## Calculated formation energy, mean nearest-neighbour distance and density of crystals that contain aluminium

For 14 crystals that contain aluminium I have computed the formation energy, mean nearest-neighbour distance and density with r2SCAN+SOC, using the unnamed plane-wave code. The results are collected in the table below. I have included the mean atomic mass for reference. It is taken from the formula, not computed.

\begin{tabular}{lrrrr}
\hline
crystal & formation energy (eV/atom) & mean nearest-neighbour distance (Å) & density (g/cm³) & mean atomic mass (u) \\
\hline
AlGa3Bi3P (Pmm2) & -0.0658 & 2.6266 & 6.4 & 111.8 \\
Al3Ga2InN6 (P3m1) & -0.9846 & 1.9204 & 5.0 & 34.9 \\
AlWS4 (C2/m) & -0.7943 & 2.3176 & 4.9 & 56.5 \\
Al5Ag (Pmmm) & 0.0204 & 2.8284 & 4.1 & 40.5 \\
Al5Ru (Pmmm) & -0.2700 & 2.6103 & 4.4 & 39.3 \\
Sc2AlSi2 (Immm) & -0.7444 & 2.5757 & 3.3 & 34.6 \\
Y3Mg2Al (P-3m1) & -0.2593 & 3.2083 & 3.6 & 57.1 \\
AlGaBi2 (P3m1) & 0.0383 & 2.7549 & 6.6 & 128.7 \\
Al5Ag (P4/mmm) & 0.0031 & 2.8209 & 4.2 & 40.5 \\
TiAl2Ru (F-43m) & -0.6358 & 2.6489 & 5.9 & 50.7 \\
TiTaAl4 (Amm2) & -0.3823 & 2.7151 & 5.9 & 56.1 \\
Ga3AlN4 (P3m1) & -0.8931 & 1.9230 & 5.4 & 36.5 \\
AlPd3 (I4/mcm) & -0.6428 & 2.5571 & 9.9 & 86.6 \\
TiTaAl5Mo (P4/mmm) & -0.2945 & 2.7646 & 6.1 & 57.5 \\
\hline
\end{tabular}

There is a tendency, though not a strict one, for the mean atomic mass to increase with the density. I note an exception in Ga3AlN4 and Y3Mg2Al. Although Ga3AlN4 has a higher density (5.4 g/cm³) than Y3Mg2Al (3.6 g/cm³), its mean atomic mass of 36.5 u is lower than the 57.1 u found for Y3Mg2Al.

Despite its heavier atoms, Y3Mg2Al is less dense than Ga3AlN4. The reason is the volume per atom, 26.00 Å³ for Y3Mg2Al and 11.13 Å³ for Ga3AlN4. Likewise, Al3Ga2InN6 has a higher density than Al5Ag (Pmmm), at 5.0 g/cm³ against 4.1 g/cm³, while its mean atomic mass of 34.9 u is nonetheless lower than the value of 40.5 u for Al5Ag (Pmmm). I attribute the lower density of Al5Ag (Pmmm) to the room its atoms take up alone: 16.22 Å³ per atom, against 11.54 Å³ in Al3Ga2InN6. This outweighs the greater mean atomic mass of Al5Ag (Pmmm). Of the crystals in the table, AlPd3 has the highest density, 9.9 g/cm³, and Sc2AlSi2 the lowest, 3.3 g/cm³. Some of these crystals exist only on paper, and calculations of this kind cannot settle whether all of them can be made.